This table covers 9 sheets that contain sulfur. The minimum direct gap and ionisation energy shown for each were computed with PBE, and the runs were done in GPAW 26.7.0. The crystal structures were relaxed beforehand with PBE+D3(BJ).

```
crystal                form  minimum direct gap (eV)  ionisation energy (eV)
GaS                3 layers                     2.03                    5.80
Cu2WS4             2 layers                     1.92                    5.70
MoS2           single layer                     1.76                    5.93
WMoS4              2 layers                     1.64                    5.37
ZrHf2S6            2 layers                     1.59                    6.34
ZrS2               4 layers                     1.58                    6.31
PtS2     parallel, S over S                     1.47                    6.03
PtSnS4             3 layers                     1.32                    5.97
ZrHfS4             2 layers                     1.03                    6.35
```

In this table, GaS has the largest minimum direct gap, at 2.03 eV, and ZrHfS4 the smallest, at 1.03 eV. The minimum direct gap and the ionisation energy tend to move in opposite directions, so a larger minimum direct gap usually comes with a lower ionisation energy. One exception is ZrHf2S6, with a minimum direct gap of 1.59 eV and an ionisation energy of 6.34 eV, compared with PtSnS4, with a minimum direct gap of 1.32 eV and an ionisation energy of 5.97 eV. Its minimum direct gap is larger, but its ionisation energy is higher. If we split the table, the 3 crystals that contain zirconium come to a mean minimum direct gap of 1.40 eV, compared with 1.69 eV for the remaining ones.